Surface energy, minimum direct gap and electron affinity for films that contain sulfur

Below are 8 films that contain sulfur with their surface energy, minimum direct gap and electron affinity. All values are calculated: PBEsol, run in Quantum ESPRESSO 7.5.

| crystal | crystal structure | film | surface energy (J/m²) | minimum direct gap (eV) | electron affinity (eV) |
|---|---|---|---|---|---|
| ZnCdSeS(11-20) | R3m | 4.1 Å | 0.341 | 2.21 | 3.68 |
| Zn2SeS(010) | Cm | 9.7 Å | 0.402 | 2.21 | 3.66 |
| Na2SO4(010) | Fddd | 12.2 Å | 0.421 | 4.42 | 2.00 |
| Zn5TeSeS3(100) | Imm2 | 7.9 Å | 0.408 | 1.50 | 3.67 |
| Hg4TeSeS2(010) | Cm | 8.6 Å | 0.143 | 0.64 | 4.64 |
| Hg2TeS(11-20) | R3m | 8.8 Å | 0.113 | 0.66 | 4.51 |
| Ge4TeSeS2(010) | Cm | 4.0 Å | 0.246 | 1.00 | 3.98 |
| Sn2TeS(11-20) | R-3m | 8.5 Å | 0.289 | 0.70 | 3.90 |

The minimum direct gap is largest for Na2SO4(010), with 4.42 eV, and smallest for Hg4TeSeS2(010), with 0.64 eV. A larger electron affinity tends to go with a smaller minimum direct gap, though not in every case.

Compare ZnCdSeS(11-20) and Zn5TeSeS3(100). The electron affinity of ZnCdSeS(11-20) is larger (3.68 eV against 3.67 eV), but its minimum direct gap, 2.21 eV, is larger than that of Zn5TeSeS3(100), 1.50 eV. I split the table: 5 crystals contain tellurium, with a mean minimum direct gap of 0.90 eV. The rest have a mean of 2.95 eV.